**Films that contain oxygen: calculated band gap, ionisation energy and electron affinity**

The following table reports calculated band gap, ionisation energy and electron affinity for 12 films that contain oxygen, obtained with BLYP in SIESTA. The crystal structures used in these calculations had been relaxed beforehand with PBE.

| crystal | crystal structure | film | band gap (eV) | ionisation energy (eV) | electron affinity (eV) |
|---|---|---|---|---|---|
| Li2NbBiO6(11-20) | R-3 | 10.5 Å | 0.77 | 6.906 | 6.1 |
| TiGeO4(010) | Cmmm | 16.3 Å | 0.98 | 7.274 | 6.3 |
| TiSiO4(100) | Cmmm | 12.6 Å | 1.36 | 7.311 | 6.0 |
| Li2ZrO3(010) | C2/c | 4.5 Å | 1.71 | 4.291 | 2.6 |
| MgV2O6(010) | C2/m | 3.5 Å | 2.37 | 7.049 | 4.7 |
| LaAsO3(001) | P2_1/m | 18.2 Å | 2.71 | 4.644 | 1.9 |
| MgAlGaO4(11-20) | R3m | 4.8 Å | 2.72 | 6.162 | 3.4 |
| Al2O3(001) | C2/m | 5.5 Å | 3.05 | 6.395 | 3.3 |
| Lu2Si2O7(110) | C2/m | 5.3 Å | 3.47 | 5.975 | 2.5 |
| YTaO4(010) | C2/c | 16.6 Å | 3.54 | 6.748 | 3.2 |
| YAlO3(11-20) | R-3c | 10.6 Å | 4.14 | 6.163 | 2.0 |
| SiO2(110) | C222_1 | 4.4 Å | 5.63 | 8.152 | 2.5 |

In general, the electron affinity decreases as the band gap increases, so that a larger band gap mostly goes with a smaller electron affinity. For YTaO4(010) and LaAsO3(001) the trend is reversed: YTaO4(010) has the larger band gap of the two (3.54 eV against 2.71 eV), while its electron affinity is larger (3.2 eV against 1.9 eV). The electron affinity ranges from 1.9 eV for LaAsO3(001) to 6.3 eV for TiGeO4(010).